We calculate density, mean nearest-neighbour distance and formation energy for 17 crystals that contain tungsten with r2SCAN, using the unnamed code, and list them below. The formula alone fixes the mean atomic mass, so no calculation enters that column.

| crystal | structure | density (g/cm³) | mean nearest-neighbour distance (Å) | formation energy (eV/atom) | mean atomic mass (u) |
|---|---|---|---|---|---|
| WMoO6 | Pmma | 5.7 | 1.8960 | -2.110 | 47 |
| Ni4W | I4/m | 12.2 | 2.5087 | -0.062 | 84 |
| Nb3WO8 | C2/m | 7.1 | 1.9960 | -2.549 | 49 |
| TaWMo2 | Cmm2 | 14.3 | 2.7229 | -0.068 | 139 |
| Ta2RuW | Heusler | 16.6 | 2.7622 | -0.318 | 162 |
| Ti2W3N5 | P-6m2 | 12.0 | 2.1491 | -0.958 | 72 |
| Hf3W3C5N | P31m | 14.1 | 2.2260 | -0.363 | 97 |
| ZrTiTa2W2 | Pmna | 13.4 | 2.7463 | 0.164 | 145 |
| TiWN | Pmn2_1 | 11.3 | 2.0674 | -0.908 | 82 |
| WMoO6 | P42_12 | 5.7 | 1.8056 | -2.176 | 47 |
| W3Mo | P2/m | 17.0 | 2.7363 | 0.000 | 162 |
| Ta5RuW4 | P4/mmm | 17.4 | 2.7782 | -0.193 | 174 |
| HfWO5 | Amm2 | 7.4 | 1.9038 | -2.793 | 63 |
| TiIrRuW | P4mm | 14.5 | 2.5710 | -0.226 | 131 |
| Nb4WMo5 | P4/mmm | 10.4 | 2.7701 | -0.118 | 104 |
| WMo | P4/nmm | 14.7 | 2.7342 | -0.004 | 140 |
| W4Mo3 | I4/mmm | 15.4 | 2.7347 | -0.008 | 146 |

A larger mean nearest-neighbour distance mostly goes with a higher mean atomic mass. Exceptions exist, among them Nb4WMo5 and W4Mo3. The mean nearest-neighbour distance of Nb4WMo5 is larger (2.7701 Å versus 2.7347 Å), while its mean atomic mass is lower (104 u versus 146 u).